This table gathers calculated values of the density, product of resistivity and mean free path and minimum optical phonon frequency for 6 crystals of the Cu3Au type that contain rhodium. All of them come from PBEsol calculations run in VASP.

| crystal | density (g/cm³) | resistivity × mean free path (×10⁻¹⁶ Ω m²) | min. optical phonon at Γ (cm⁻¹) |
|---|---|---|---|
| RhRu3 | 12.60 | 4.378 | 129 |
| TaRh3 | 14.29 | 9.741 | 131 |
| HfRh3 | 13.76 | 7.016 | 137 |
| Co3Rh | 10.24 | 4.942 | 141 |
| NbRh3 | 11.74 | 9.241 | 157 |
| TiRh3 | 10.80 | 6.897 | 172 |

The highest minimum optical phonon frequency in this set belongs to TiRh3 (172 cm⁻¹), and the lowest minimum optical phonon frequency belongs to RhRu3 (129 cm⁻¹). The two properties tend to move in opposite directions: where the minimum optical phonon frequency is higher, the density is usually lower. A counterexample appears with TaRh3 and RhRu3: with 131 cm⁻¹ against 129 cm⁻¹, TaRh3 has the higher minimum optical phonon frequency, and still its density is higher, at 14.29 g/cm³ compared with 12.60 g/cm³.